Data memo: minimum direct gap, ionisation energy and electron affinity of films that contain cadmium

Scope: 19 films that contain cadmium. Quantities: minimum direct gap, ionisation energy and electron affinity. Method: PBE+D3(BJ), run in GPAW. The geometries used here come from an earlier relaxation with PBE.

```
crystal,crystal structure,film,minimum direct gap (eV),ionisation energy (eV),electron affinity (eV)
BaCdSbF(100),P4/nmm,9.3 Å,0.83,3.21,2.4
Li4CdP2(11-20),R-3m,6.6 Å,1.05,4.20,3.3
Cd3TeSeS(11-20),P3m1,4.4 Å,2.18,5.68,3.5
ZnCdTe2(11-20),P3m1,6.8 Å,1.87,5.48,3.6
MgCd2Te3(11-20),P3m1,9.3 Å,1.74,5.48,3.7
CdTe(11-20),wurtzite,9.4 Å,1.64,5.42,3.8
CaCd2As2(11-20),P-3m1,8.9 Å,0.39,4.26,3.9
CdSnTe3(11-20),R3m,8.8 Å,0.91,4.80,4.0
Cd2Si2BiAs3(11-20),–,"8 Å, Bi at the surface",0.43,4.41,4.2
In4CdAs4S(11-20),R3m,8.7 Å,0.88,5.05,4.2
Cd2AsCl(11-20),P3m1,6.8 Å,1.04,5.23,4.2
Cd3SeS2(11-20),P3m1,8.5 Å,1.53,5.91,4.4
Cd2Si2SbAs3(11-20),–,"8 Å, Sb at the surface",0.44,4.68,4.4
CdSnP2(11-20),R3m,8.5 Å,0.57,5.07,4.5
CdSiAs2(11-20),–,"8 Å, As at the surface",0.53,4.87,4.5
HgCdSe2(11-20),P3m1,8.8 Å,1.09,5.67,4.6
Cd2Si2As3P(11-20),–,"8 Å, P at the surface",0.56,4.99,4.6
CdS(110),zinc blende,16.8 Å,1.35,6.00,4.6
ZnCdO2(11-20),P3m1,6.9 Å,0.93,5.85,4.9
```

- The ionisation energy is highest for CdS(110), at 6.00 eV, and lowest for BaCdSbF(100), at 3.21 eV.
- Most crystals with a larger minimum direct gap also show a higher ionisation energy.
- One exception is Li4CdP2(11-20) against CdSnP2(11-20): Li4CdP2(11-20) has the larger minimum direct gap (1.05 eV against 0.57 eV), yet its ionisation energy is lower (4.20 eV against 5.07 eV).
- The comparison of CdTe(11-20) with ZnCdO2(11-20) gives another exception. The values of minimum direct gap are 1.64 eV for CdTe(11-20) and 0.93 eV for ZnCdO2(11-20), and those of ionisation energy are 5.42 eV and 5.85 eV. The minimum direct gap of CdTe(11-20) is thus larger, while its ionisation energy is lower.
- The 3 crystals that contain selenium have a mean ionisation energy of 5.75 eV. The others average 4.94 eV.